## Table of formation energy, mean nearest-neighbour distance and density for crystals of four elements

For 15 crystals of four elements we calculated the formation energy, mean nearest-neighbour distance and density with r2SCAN+rVV10 in VASP, and the results are gathered in the table below. The mean atomic mass is not a result of the calculations but follows directly from the chemical formula.

<table>
<tr><th>crystal</th><th>formation energy (eV/atom)</th><th>mean nearest-neighbour distance (Å)</th><th>mean atomic mass (u)</th><th>density (g/cm³)</th></tr>
<tr><td>PdH12N6O4 (C2/m)</td><td>-0.38</td><td>1.1194</td><td>11.6</td><td>2.247</td></tr>
<tr><td>PtIClO8 (R3)</td><td>0.05</td><td>1.6942</td><td>44.1</td><td>5.169</td></tr>
<tr><td>In3B3PN5 (P3m1)</td><td>-0.03</td><td>1.7707</td><td>39.8</td><td>5.807</td></tr>
<tr><td>Ca2GeSnF8 (P4mm)</td><td>-3.24</td><td>2.1604</td><td>35.3</td><td>4.277</td></tr>
<tr><td>AlGaTeS2 (Imm2)</td><td>-0.89</td><td>2.3384</td><td>57.7</td><td>3.799</td></tr>
<tr><td>Li2ZnSnS4 (Pc)</td><td>-1.10</td><td>2.3591</td><td>40.8</td><td>3.207</td></tr>
<tr><td>TaReSn2S8 (Pmm2)</td><td>-0.50</td><td>2.4616</td><td>71.8</td><td>5.675</td></tr>
<tr><td>Ti4NiPt3Ge4 (P-43m)</td><td>-0.90</td><td>2.4899</td><td>93.8</td><td>9.279</td></tr>
<tr><td>HfWSeS3 (P3m1)</td><td>-1.16</td><td>2.4971</td><td>89.6</td><td>7.232</td></tr>
<tr><td>TaSn3SeS7 (P3m1)</td><td>-0.69</td><td>2.5567</td><td>70.0</td><td>5.130</td></tr>
<tr><td>HfNbW2Se8 (Pmm2)</td><td>-0.83</td><td>2.5614</td><td>105.9</td><td>7.962</td></tr>
<tr><td>Nb2WMoSe8 (Imm2)</td><td>-0.82</td><td>2.5645</td><td>91.4</td><td>7.061</td></tr>
<tr><td>BaSnBr2O2 (P4mm)</td><td>-1.84</td><td>2.5668</td><td>74.6</td><td>5.670</td></tr>
<tr><td>TaW2MoTe8 (Pmm2)</td><td>-0.21</td><td>2.7352</td><td>138.8</td><td>8.815</td></tr>
<tr><td>Bi4AsTe4Br (C2/m)</td><td>-0.27</td><td>3.0436</td><td>150.1</td><td>7.462</td></tr>
</table>

On the whole, the mean atomic mass follows the density: where the density is higher, the mean atomic mass tends to be higher too. One exception to this is In3B3PN5, which has a higher density than TaSn3SeS7 (5.807 g/cm³ against 5.130 g/cm³), yet its mean atomic mass of 39.8 u is lower than the 70.0 u of TaSn3SeS7. Although the atoms of TaSn3SeS7 are heavier, it is the less dense of the two because they take up more room, with a volume per atom of 22.7 Å³ against 11.4 Å³ for In3B3PN5. Since density is the mean atomic mass divided by the volume per atom, this explains the difference. If we separate out the 4 crystals that contain tungsten, their mean density is 7.768 g/cm³, against 5.247 g/cm³ for the remainder of the table.